# Crystals that contain antimony, calculated shear modulus, density, longitudinal speed of sound and formation energy

The table lists shear modulus, density, longitudinal speed of sound and formation energy for 10 crystals that contain antimony, calculated with PBE in VASP 6.6.1.

<table>
<tr><th>crystal</th><th>structure</th><th>shear modulus (GPa)</th><th>density (g/cm³)</th><th>longitudinal speed of sound (km/s)</th><th>formation energy (eV/atom)</th></tr>
<tr><td>RhSb3</td><td>Im-3</td><td>52.2</td><td>7.566</td><td>4.57</td><td>-0.39</td></tr>
<tr><td>Ga3InSbP3</td><td>R3m</td><td>36.9</td><td>4.593</td><td>4.90</td><td>-0.24</td></tr>
<tr><td>Al4Sb3As</td><td>P-43m</td><td>30.9</td><td>3.995</td><td>4.85</td><td>-0.22</td></tr>
<tr><td>B4Sb2AsP</td><td>P-42m</td><td>104.1</td><td>5.273</td><td>6.98</td><td>0.18</td></tr>
<tr><td>Al2InSb3</td><td>P3m1</td><td>25.4</td><td>4.590</td><td>4.14</td><td>-0.14</td></tr>
<tr><td>B3SbP2</td><td>Imm2</td><td>127.2</td><td>4.381</td><td>8.36</td><td>-0.08</td></tr>
<tr><td>K2Ca2SbAs</td><td>P4mm</td><td>10.1</td><td>2.667</td><td>3.54</td><td>-0.82</td></tr>
<tr><td>Al5SbAs3P</td><td>R3m</td><td>38.1</td><td>3.512</td><td>5.74</td><td>-0.41</td></tr>
<tr><td>Ga2In2SbP3</td><td>Cmm2</td><td>32.6</td><td>4.699</td><td>4.63</td><td>-0.21</td></tr>
<tr><td>Al2Ga3InSb6</td><td>P3m1</td><td>25.8</td><td>4.922</td><td>4.00</td><td>-0.14</td></tr>
</table>

A higher longitudinal speed of sound generally goes with a higher shear modulus in this set. Ga3InSbP3 departs from this. Its longitudinal speed of sound is higher than that of RhSb3 (4.90 km/s against 4.57 km/s), yet its shear modulus is lower (36.9 GPa against 52.2 GPa). The mean shear modulus is 67.8 GPa for the 5 crystals that contain phosphorus and 28.9 GPa for the remainder.